The table below lists the mean nearest-neighbour distance and layer spacing of 12 sheets that contain selenium. I calculate all values with MACE-MPA-0+D3(BJ) in MACE.

| crystal | form | mean nearest-neighbour distance (Å) | layer spacing (Å) |
|---|---|---|---|
| PtSnSe2S2 | 3 layers | 2.48 | 5.58 |
| AlSe | 2 layers | 2.45 | 5.63 |
| W2SeS3 | 2 layers | 2.43 | 6.20 |
| MoSe2 | turned 180°, Se over a hollow | 2.53 | 6.41 |
| As2Se3 | 2 layers | 2.54 | 6.74 |
| MoTeSe | 2 layers | 2.61 | 6.77 |
| W2TeSe3 | 2 layers | 2.57 | 6.87 |
| ZnSnSe2 | 2 layers | 2.55 | 7.83 |
| GaSe | 3 layers | 2.45 | 8.05 |
| In2SeS | 2 layers | 2.57 | 8.44 |
| Bi4Te4SeS | 2 layers | 3.03 | 10.04 |
| BiSbTe2Se | parallel, Te over Bi | 2.98 | 10.18 |

- Of all the crystals here, BiSbTe2Se comes out with the largest layer spacing (10.18 Å), while PtSnSe2S2 has the smallest (5.58 Å).
- On the whole, the mean nearest-neighbour distance rises with the layer spacing: where the layer spacing is larger, the mean nearest-neighbour distance tends to be larger too.
- Against this tendency, GaSe has a larger layer spacing than As2Se3 (8.05 Å against 6.74 Å) and yet a smaller mean nearest-neighbour distance (2.45 Å against 2.54 Å).
- Averaged over the crystals that contain tellurium, 4 in all, the layer spacing is 8.46 Å. For the rest it is 6.86 Å.